Calculated minimum direct gap, electron affinity and surface energy for films with (11-20) faces that contain phosphorus

Below are 12 films with (11-20) faces that contain phosphorus. We calculated their minimum direct gap, electron affinity and surface energy with r2SCAN, using VASP.

```
crystal	crystal structure	film	minimum direct gap (eV)	electron affinity (eV)	surface energy (J/m²)
CaCd2P2(11-20)	P-3m1	8.5 Å	1.09	3.39	0.8
GaInP2(11-20)	R3m	4.0 Å	2.37	3.58	0.6
Ga2In3As3P2(11-20)	R3m	8.3 Å	1.51	3.81	0.6
In5Sb2P3(11-20)	R3m	8.7 Å	1.29	3.83	0.5
Ga2AsP(11-20)	R3m	11.8 Å	1.75	4.06	0.8
AlInSbP(11-20)	R3m	10.8 Å	1.15	4.13	0.6
AlGeP(11-20)	P3m1	3.9 Å	1.35	4.16	0.9
In3P2N(11-20)	P3m1	5.9 Å	0.95	4.43	0.7
Al2InBP4(11-20)	P3m1	5.6 Å	0.70	4.66	0.6
Al3In2P5(11-20)	R3m	6.0 Å	0.91	4.81	0.9
Ga4SbAsP2(11-20)	R3m	6.1 Å	0.55	4.81	0.7
Al5SbAs3P(11-20)	R3m	6.1 Å	0.38	4.97	0.8
```

The electron affinity spans from 3.39 eV for CaCd2P2(11-20) to 4.97 eV for Al5SbAs3P(11-20). Compare the electron affinity and minimum direct gap columns. Mostly, where the electron affinity is larger, the minimum direct gap is smaller. Take Ga2AsP(11-20) and CaCd2P2(11-20). The electron affinity of Ga2AsP(11-20) is larger (4.06 eV vs. 3.39 eV), but its minimum direct gap is larger (1.75 eV vs. 1.09 eV). This goes against the trend.